Here are calculated values for 9 crystals that contain phosphorus, covering band gap and formation energy, obtained with r2SCAN using GPAW.

```
crystal	structure	band gap (eV)	formation energy (eV/atom)
Zn2PH	P-6m2	0.0	0.0746
In3As2P	C2	0.4	-0.3918
Al5Sb2P3	Cm	1.0	-0.5093
Li4MgP2	R-3m	1.1	-0.6562
Y3Sc3FeSbP	Pm	0.0	-0.6642
LuCoCuP2	I-4m2	0.0	-0.7683
ZrP2S6	Fdd2	2.4	-0.8244
ScAlP2	P3m1	2.0	-0.9040
Ta3NbAsP3	Cm	0.0	-0.9517
```

Zn2PH has the highest formation energy in the table at 0.0746 eV/atom, while Ta3NbAsP3 has the lowest at −0.9517 eV/atom. There is no obvious connection between the band gap and the formation energy across these crystals.